This entry holds the volume per atom and formation energy of 16 crystals that contain tin, as calculated with SevenNet-0+D3(BJ) in SevenNet. The mean atomic mass column comes from the formulas, not from the calculations.

| crystal | structure | volume per atom (Å³) | formation energy (eV/atom) | mean atomic mass (u) |
|---|---|---|---|---|
| BaSrZrSnO6 | P4/nmm | 14.410 | -2.872 | 53.1 |
| BaSrZrSnO6 | P4_2/mmc | 14.411 | -2.871 | 53.1 |
| Si6GeSnO16 | C2/m | 8.634 | -2.450 | 25.7 |
| ZnSnF6 | Pm | 13.108 | -2.257 | 37.3 |
| SnSiO4 | Imm2 | 21.170 | -2.052 | 35.1 |
| GeSnO4 | Pmmm | 11.064 | -1.711 | 42.6 |
| SiSnCO6 | P2 | 13.459 | -1.683 | 28.3 |
| HfSnCl8 | P2 | 26.525 | -1.575 | 58.1 |
| Sn3CO8 | C2 | 12.667 | -1.464 | 41.3 |
| SnO2 | P6_222 | 22.964 | -1.285 | 50.2 |
| CsSnI3 | cubic perovskite | 46.709 | -1.247 | 126.5 |
| SnCl4 | P2/c | 26.904 | -1.124 | 52.1 |
| ZrSnS4 | P2/m | 21.835 | -1.081 | 56.4 |
| Be2SiSnN4 | Ama2 | 9.581 | -0.820 | 27.6 |
| MgSnN2 | P3m1 | 14.062 | -0.384 | 42.8 |
| SnS2 | Pa-3 | 21.336 | -0.331 | 60.9 |

In most pairs of crystals, the one with the higher mean atomic mass also has the larger volume per atom. For SnS2 and SnCl4 the order is different: SnS2 has the higher mean atomic mass (60.9 u versus 52.1 u), while its volume per atom (21.336 Å³) is smaller than that of SnCl4 (26.904 Å³). Of all entries, CsSnI3 shows the largest volume per atom (46.709 Å³) and Si6GeSnO16 the smallest (8.634 Å³).